### Minimum direct gap and electron affinity computed for a set of films with (100) faces

The minimum direct gap and electron affinity of 15 films with (100) faces were computed at the WC level with GPAW. The table below collects the results. Before these calculations, the structures had been relaxed with PBE.

```
crystal          crystal structure                    film  minimum direct gap (eV)  electron affinity (eV)
InTe(100)                   I4/mcm                  12.9 Å                    0.337                   4.653
BiF3(100)                     Pnma                   9.8 Å                    4.321                   3.059
AlGaO3(100)                   C2/m                  11.8 Å                    2.848                   4.175
Ga4InAs5(100)                 Imm2                   4.1 Å                    1.604                   3.759
KNaSe(100)                    Pnma                   8.1 Å                    1.768                   1.674
Ga3SbAsP(100)                 Imm2                   8.2 Å                    0.615                   4.080
Ga3In2P5(100)                 Imm2                   4.0 Å                    1.889                   3.655
Si2GeC(100)                 Pmn2_1                   8.6 Å                    0.747                   4.364
SiSnSeO3(100)                    –  9 Å, Se at the surface                    0.473                   4.552
AlGa2Sb2As(100)               Imm2                   8.6 Å                    0.515                   4.088
Al3AsP2(100)                  Imm2                  11.8 Å                    1.347                   4.480
SiGe4(100)                    C2/m        17.4 Å, H-capped                    0.784                   3.784
SnSiO4(100)                      –   9 Å, O at the surface                    1.661                   5.585
HfTiO4(100)                   P2_1                  14.8 Å                    2.344                   4.976
TiO2(100)                   rutile                   7.0 Å                    1.902                   5.876
```

Of all entries, the minimum direct gap of BiF3(100) was largest (4.321 eV), and that of InTe(100) was smallest (0.337 eV). In these results, electron affinity and minimum direct gap did not appear to be related in any clear way.